Point defects in crystals that contain silicon and their distance to the site's neighbours and change in volume per atom

The table below lists the distance to the site's neighbours and change in volume per atom of 17 point defects in crystals that contain silicon, as calculated with CHGNet 0.3.0 in the chgnet package.

```
crystal,crystal structure,defect,mean distance to neighbours (Å),change in volume (%)
SiO2,rutile,12.5% Na,2.058,5.689
TiSi2,Cmcm,25% Hf,2.760,4.542
Si2GeN4,Pm,"Se-doped, cell of 28 atoms",2.305,3.730
LuScSi2O7,C2,"Sb-doped, cell of 44 atoms",1.964,2.898
Si5GeN8,I-4,6.25% C,1.811,1.205
Si,C2/m,6.25% Ga,2.481,1.112
Si3Ge3N8,Pm,6.25% C,1.792,0.908
Si2GeC,Pmn2_1,6.25% Al,2.022,0.845
WSi2,I4/mmm,"Pt-doped, cell of 48 atoms",2.681,0.732
HfSi2,Cmcm,"As-doped, cell of 30 atoms",2.730,0.555
Si5Ge2Sn,R3m,"Sb-doped, cell of 32 atoms",2.628,0.302
Si5Sn,C2/m,"Sb-doped, cell of 36 atoms",2.632,0.154
SiC,wurtzite,"N-doped, cell of 36 atoms",1.921,-0.257
Si3Sn,Pmma,12.5% Ga,2.636,-1.065
ZrSi,Pnma,"25% Nb, −0.75% biaxial strain in the (010) plane",2.728,-2.838
Si4Ge5Sn,Cm,"B-doped, cell of 30 atoms",2.104,-3.223
Si11Ge,P-4m2,4.55% B,2.100,-3.432
```

In this table, the distance to the site's neighbours and the change in volume per atom show no clear relation. TiSi2 with 25% Hf shows the largest distance to the site's neighbours in the table (2.760 Å), while the smallest belongs to Si3Ge3N8 with 6.25% C (1.792 Å).